The mean nearest-neighbour distance and lattice parameter c of 11 crystals of space group P-31m were computed at the TM level with VASP. The table below gives the results.

| crystal | mean nearest-neighbour distance (Å) | c (Å) |
|---|---|---|
| SrNi2O6 | 1.91 | 5.526 |
| SrPd2O6 | 2.03 | 5.403 |
| SrPt2O6 | 2.04 | 5.304 |
| W2C | 2.10 | 4.755 |
| Ta2C | 2.17 | 4.905 |
| SrAs2S6 | 2.42 | 6.570 |
| W2Si | 2.44 | 5.458 |
| W2Ge | 2.48 | 6.178 |
| SrBi2S6 | 2.66 | 6.501 |
| CaZn5Te6 | 2.85 | 6.731 |
| CaZnTe2 | 2.98 | 7.008 |

Where the lattice parameter c was larger, the mean nearest-neighbour distance was usually larger too. SrNi2O6 and Ta2C went against this tendency. SrNi2O6 had the larger lattice parameter c (5.526 Å against 4.905 Å), yet its mean nearest-neighbour distance (1.91 Å) was smaller than that of Ta2C (2.17 Å).